A survey of crystals of two elements by calculated band gaps

Calculations with B3PW91 in PySCF supply the band gaps of the 7 crystals of two elements gathered in the following table. Structural relaxation preceded these calculations and was done with r2SCAN. Mean atomic masses are taken from the formula rather than from the calculations.

```
crystal    structure  band gap (eV)  mean atomic mass (u)
PbTe       NiAs type            0.9                   167
PbSe       NiAs type            0.3                   143
HgSe     zinc blende            0.0                   140
CdTe     zinc blende            1.8                   120
SiSn        wurtzite            1.2                    73
KCl        CsCl type            6.8                    37
Si7Ge             Pm            1.5                    34
```

The band gap ranges from 0.0 eV for HgSe to 6.8 eV for KCl. Where the band gap is larger, the mean atomic mass is usually lower. An exception appears with PbTe and HgSe. Although PbTe has the larger band gap (0.9 eV against 0.0 eV), its mean atomic mass of 167 u is higher than the 140 u of HgSe.